### Volume per atom, maximum zone-centre phonon frequency without LO shift and minimum optical phonon frequency of crystals that contain arsenic

This table holds 13 crystals that contain arsenic. For each one it gives the volume per atom, maximum zone-centre phonon frequency without LO shift and minimum optical phonon frequency, as calculated with GFN1-xTB in tblite.

```
crystal	structure	volume per atom (Å³)	max. phonon at Γ, no LO shift (cm⁻¹)	min. optical phonon at Γ (cm⁻¹)
B5As2P3	C2	12.40	755	213.40
Ga2In3AsN6	P3m1	15.13	540	37.28
AlB3As2P2	Pmm2	17.43	935	-317.33
In4AsN3	P-43m	19.43	413	47.55
Al6GaAs6N	Imm2	20.14	398	36.81
AlGa7As6P2	R3	21.41	388	58.10
Al6As5P	Cm	21.58	402	45.79
Al4GaAs5	Cm	22.10	350	55.03
Al2GaAs3	P3m1	22.43	348	43.25
Ga3AlAs4	Pmm2	23.40	328	56.68
In4As2PN	P-42m	24.40	376	19.81
In3AsP2	Imm2	27.02	340	39.72
In5As2P3	C2	27.10	342	50.59
```

- In most cases, a crystal with a larger volume per atom has a lower maximum zone-centre phonon frequency without LO shift. This is a tendency, not a law.
- Among the departures from this tendency is In4As2PN. Its volume per atom of 24.40 Å³ exceeds the 22.43 Å³ of Al2GaAs3, whereas its maximum zone-centre phonon frequency without LO shift (376 cm⁻¹) is higher than the 348 cm⁻¹ found for Al2GaAs3.
- Compare In5As2P3 with Ga3AlAs4 as well. Their volumes per atom are 27.10 Å³ and 23.40 Å³, so the volume per atom of In5As2P3 is larger. Their maximum zone-centre phonon frequencies without LO shift are 342 cm⁻¹ and 328 cm⁻¹. The maximum zone-centre phonon frequency without LO shift of In5As2P3 is thus higher, which again goes against the trend.

Read negative entries as imaginary frequencies. Where one appears, the structure is not stable in this form.